For 12 crystals of space group Pm that contain arsenic, we calculated the formation energy, volume per atom and density with PBEsol as implemented in Quantum ESPRESSO.

| crystal | formation energy (eV/atom) | volume per atom (Å³) | density (g/cm³) |
|---|---|---|---|
| AlIn7AsN7 | −0.0806 | 16.0 | 6.514 |
| FeOsSb3As | −0.0647 | 19.2 | 9.882 |
| Ca12AsP3N4 | −1.1479 | 20.5 | 2.858 |
| Ga2In2As3N | −0.0990 | 21.6 | 5.830 |
| AlSb3As3P | −0.0018 | 23.0 | 5.838 |
| Ga5InSbAs2P3 | −0.2683 | 23.1 | 4.967 |
| Ga4SbAs2P | −0.2452 | 23.4 | 5.149 |
| AlIn5As5N | −0.1032 | 24.5 | 5.594 |
| AlGa3BiAs3 | −0.1861 | 24.9 | 5.593 |
| AlIn3As3P | −0.2597 | 26.0 | 5.008 |
| AlIn5SbAs5 | −0.1966 | 28.3 | 5.369 |
| AlIn7Sb7As | −0.0840 | 33.0 | 5.530 |

In most cases, the crystals with the higher density also have the higher formation energy. The tendency does not hold for AlIn5As5N and AlIn7Sb7As. Although AlIn5As5N has a higher density, 5.594 g/cm³ compared with 5.530 g/cm³, its formation energy of −0.1032 eV/atom is lower than the −0.0840 eV/atom of AlIn7Sb7As. Of all crystals listed, AlSb3As3P has the highest formation energy (−0.0018 eV/atom), while Ca12AsP3N4 has the lowest formation energy (−1.1479 eV/atom). A mean formation energy of −0.3846 eV/atom is found for the 5 crystals that contain phosphorus, while the other crystals average −0.1163 eV/atom.